Results for crystals that contain oxygen: band gaps

This table holds calculated band gaps for 9 crystals that contain oxygen. The calculations were done in FLEUR at the PBEsol level. Before these calculations, all structures were relaxed with PBE. The mean atomic mass in the table is not a result of the calculations. It follows directly from the formula.

| crystal | band gap (eV) | mean atomic mass (u) |
|---|---|---|
| NaLaIrO4 (I4mm) | 0.0 | 59.7 |
| CaMoO3 (cubic perovskite) | 0.0 | 36.8 |
| Ba2TiMoO6 (P4/mmm) | 0.0 | 51.4 |
| Mg2Zn2CdO5 (R3m) | 0.8 | 37.2 |
| Hf4SiGeSn2O16 (Pmmm) | 1.8 | 54.5 |
| NaLaTi2O6 (P4/mmm) | 1.9 | 35.4 |
| Li8SO3 (Pm-3m) | 3.2 | 11.3 |
| SrZrO3 (Pnma) | 3.6 | 45.4 |
| LuClO (P4/nmm) | 4.3 | 75.5 |

Knowing the band gap of a crystal in this table tells little about its mean atomic mass.

As a rule, PBEsol yields band gaps below the measured values. Calculations of this kind do not show whether all of these crystals can be made, and some of them exist only on paper.